**Crystals that contain calcium, calculated density and volume per atom**

The density and volume per atom of 17 crystals that contain calcium were calculated with PET-OMat-S, using UPET, and are given in the table. The mean atomic mass is fixed by the formula and is not a result of the runs.

| crystal | structure | mean atomic mass (u) | density (g/cm³) | volume per atom (Å³) |
|---|---|---|---|---|
| Ca2ZnN2 | I4/mmm | 35 | 3.52 | 16.36 |
| CaTi2S4 | Imma | 38 | 2.92 | 21.49 |
| CaCl2 | fluorite | 37 | 2.40 | 25.58 |
| Ca2Sb | I4/mmm | 67 | 3.49 | 32.02 |
| CaSc2NbO6 | R32 | 32 | 4.15 | 12.76 |
| Ca2SeS | P-6m2 | 48 | 2.61 | 30.40 |
| Ca2I3Br | C2/m | 90 | 3.68 | 40.69 |
| BaCaLi2Sb2 | P-3m1 | 72 | 4.26 | 28.22 |
| Ca2AuGe | Amm2 | 87 | 5.77 | 25.15 |
| Ca2LaTaO6 | I4/m | 50 | 5.57 | 14.79 |
| Ca2Ag7 | Cmcm | 93 | 7.32 | 21.05 |
| CaCu2P2 | I4/mmm | 46 | 4.85 | 15.70 |
| SrCaTiFeO6 | F-43m | 33 | 4.57 | 11.89 |
| Ca4Te3Se | Pm-3m | 78 | 4.12 | 31.32 |
| Sr2Ca2LiGaAs4 | Cm | 63 | 3.95 | 26.54 |
| CaMn4Cu3O12 | Im-3 | 32 | 5.29 | 10.09 |
| CaTa2O6 | P4_2/mnm | 55 | 7.12 | 12.90 |

Volume per atom spans from 10.09 Å³ for CaMn4Cu3O12 to 40.69 Å³ for Ca2I3Br. Crystals with a larger volume per atom mostly have a higher mean atomic mass, with some exceptions. One exception: the volume per atom of Ca2SeS is larger than that of Ca2Ag7, 30.40 Å³ against 21.05 Å³, yet its mean atomic mass, 48 u, is lower than 93 u. A further exception is CaCl2 versus CaTa2O6. Despite the larger volume per atom of CaCl2, 25.58 Å³ against 12.90 Å³, its mean atomic mass is lower, 37 u against 55 u.

These calculations do not show whether all of these crystals can be made. Some exist only on paper.